Calculated minimum direct gaps of crystals that contain lithium

The table lists the minimum direct gaps of 9 crystals that contain lithium, calculated with HSE06 in the unnamed plane-wave code. The geometries come from an earlier relaxation with r2SCAN. Mean atomic masses are obtained from the formulas, independently of any calculation.

```
crystal           structure  mean atomic mass (u)  minimum direct gap (eV)
Li2O           antifluorite                  10.0                     7.16
LiInTe2                P3m1                  94.2                     1.55
Rb2LiSbI6             Fm-3m                 106.1                     2.76
LiGaTe2                P3m1                  83.0                     0.98
KLiTa2O6                R3m                  50.4                     3.32
LiAlS2                I-42d                  24.5                     4.59
Cs2LiSbI6             Fm-3m                 115.6                     2.74
LiYS2                 I-42d                  40.0                     4.19
LiTaO3     cubic perovskite                  47.2                     4.64
```

The largest minimum direct gap belongs to Li2O (7.16 eV), the smallest minimum direct gap to LiGaTe2 (0.98 eV). The mean atomic mass tends to fall as the minimum direct gap rises. Compare Rb2LiSbI6 with LiGaTe2: the minimum direct gap is 2.76 eV and 0.98 eV, so Rb2LiSbI6 has the larger minimum direct gap. The mean atomic mass of Rb2LiSbI6 (106.1 u) is nevertheless higher than that of LiGaTe2 (83.0 u). For the 3 crystals that contain oxygen, the minimum direct gap averages 5.04 eV, compared with 2.80 eV for all others.